For 9 point defects in crystals that contain antimony, the substitution energy, maximum gap near the Fermi level and distance to the site's neighbours given below were calculated with r2SCAN using VASP 6.6.1.

| crystal | crystal structure | defect | substitution energy (eV) | max. gap near the Fermi level (eV) | mean distance to neighbours (Å) |
|---|---|---|---|---|---|
| Al5InSb6 | Pm | Ge-doped, cell of 24 atoms | 1.07 | 1.26 | 2.4969 |
| GaAlSb2 | Pm | In-doped, cell of 24 atoms | 0.08 | 0.75 | 2.7871 |
| AlGaSbAs | R3m | Te-doped, cell of 28 atoms | 0.55 | 0.86 | 2.7081 |
| AlInSbP | P3m1 | Pb-doped, cell of 36 atoms | 1.37 | 0.31 | 2.8243 |
| AlGa2In2Sb5 | Imm2 | Cd-doped, cell of 30 atoms | 0.55 | 0.36 | 2.7955 |
| Mg2InSbN4 | Pmn2_1 | Ge-doped, cell of 32 atoms | 0.64 | 1.53 | 1.8774 |
| AlGa3SbAs3 | Amm2 | Cd-doped, cell of 32 atoms | 1.03 | 0.61 | 2.6320 |
| Al2SbAs | R3m | Ge-doped, cell of 28 atoms | 0.86 | 0.90 | 2.4466 |
| Ba2AlSbO6 | Fm-3m | Cd-doped, cell of 40 atoms | 6.78 | 2.34 | 2.1592 |

Of all entries, Pb-doped AlInSbP has the largest distance to the site's neighbours (2.8243 Å) and Ge-doped Mg2InSbN4 has the smallest (1.8774 Å). Crystals with a larger maximum gap near the Fermi level mostly have a smaller distance to the site's neighbours. The tendency does not hold for Ge-doped Al5InSb6 and Ge-doped Al2SbAs. Although Ge-doped Al5InSb6 has the larger maximum gap near the Fermi level, 1.26 eV compared with 0.90 eV, its distance to the site's neighbours of 2.4969 Å is larger than the 2.4466 Å of Ge-doped Al2SbAs. Of the crystals listed, 4 contain gallium. Their mean distance to the site's neighbours is 2.7307 Å, compared with 2.3609 Å for the others.